### Formation energy and density of crystals that contain silicon

The table lists the formation energy and density of 8 crystals that contain silicon, calculated with PBE in CP2K.

| crystal | structure | formation energy (eV/atom) | density (g/cm³) |
|---|---|---|---|
| Pd3PtSi3Ge | Pm | -0.51 | 8.916 |
| ZrTaSi2Ge2 | C2 | -0.43 | 7.961 |
| Zr2Si3Pb | C2/m | -0.43 | 6.835 |
| TiPdSi2 | P2_1/m | -0.49 | 5.738 |
| ZrTi6TaSi8 | Pmm2 | -0.48 | 5.319 |
| Zr2Si3C5 | R3m | -0.02 | 4.241 |
| Si2GeSn | Fmm2 | 0.20 | 3.902 |
| HfSiO4 | P2_1 | -3.06 | 3.238 |

Within this table, the formation energy does not follow the density in any clear way.